Computed substitution energy and change in volume per atom for zinc-doped crystals that contain nickel

Here are substitution energy and change in volume per atom of 8 zinc-doped crystals that contain nickel. Every number comes from a PET-OMat-S calculation in UPET 0.3.1.

| crystal | crystal structure | defect | substitution energy (eV) | change in volume (%) |
|---|---|---|---|---|
| InNi | CsCl type | Zn-doped, cell of 32 atoms | −0.13 | −1.34 |
| Ni3Pt | Cu3Au type | Zn-doped, cell of 32 atoms | −0.18 | −0.76 |
| Ni2SiGe | P2_1/m | Zn-doped, cell of 32 atoms | 0.66 | 0.44 |
| Fe2Ni | Immm | Zn-doped, cell of 27 atoms | 0.16 | 0.56 |
| Ni3Cu3Sn2 | Pmm2 | Zn-doped, cell of 32 atoms | 0.00 | 0.69 |
| LaNi2 | cubic Laves | Zn-doped, cell of 24 atoms | 0.23 | 1.75 |
| CoNi2Si6 | P-3m1 | Zn-doped, cell of 36 atoms | 2.88 | 2.17 |
| CoNi2RuSi8 | P2/m | Zn-doped, cell of 24 atoms | 2.41 | 2.53 |

Substitution energy tends to follow change in volume per atom: the entries with a larger change in volume per atom mostly show a higher substitution energy. The tendency breaks for Zn-doped Ni3Cu3Sn2 and Zn-doped Ni2SiGe. Although the change in volume per atom of Zn-doped Ni3Cu3Sn2 (0.69 %) is larger than that of Zn-doped Ni2SiGe (0.44 %), the substitution energy of Zn-doped Ni3Cu3Sn2 (0.00 eV) is lower than that of Zn-doped Ni2SiGe (0.66 eV). The 3 crystals that contain silicon have a mean change in volume per atom of 1.71 %, the rest a mean of 0.18 %. Change in volume per atom ranges from −1.34 % for Zn-doped InNi to 2.53 % for Zn-doped CoNi2RuSi8. Defect energies are for neutral defects, with atoms exchanged with the pure elements.